For 11 sheets that contain tellurium, the table shows ionisation energy and layer spacing. These are results of HSE06+D3 calculations run in VASP.

| crystal | form | ionisation energy (eV) | layer spacing (Å) |
|---|---|---|---|
| As2Te2S | parallel, Te over Te | 5.02 | 10.4037 |
| GeSbTe3 | 2 layers | 5.02 | 7.2336 |
| SiSbTe3 | 2 layers | 5.08 | 7.2891 |
| Sb2Te2Se | 2 layers | 5.12 | 10.1638 |
| Bi2Te3 | 2 layers | 5.42 | 10.6789 |
| SiBiTe3 | 2 layers | 5.47 | 7.3593 |
| SiTe2 | 2 layers | 5.59 | 6.9677 |
| InSiTe3 | 2 layers | 5.61 | 7.2733 |
| InGeTe3 | 2 layers | 5.68 | 7.2928 |
| ScSiTe3 | 2 layers | 5.82 | 7.3188 |
| YSiTe3 | 2 layers | 6.15 | 7.4711 |

No clear pattern links the ionisation energy to the layer spacing among these crystals. Taking the 3 crystals that contain antimony, the ionisation energy averages 5.07 eV, against 5.59 eV for the remainder.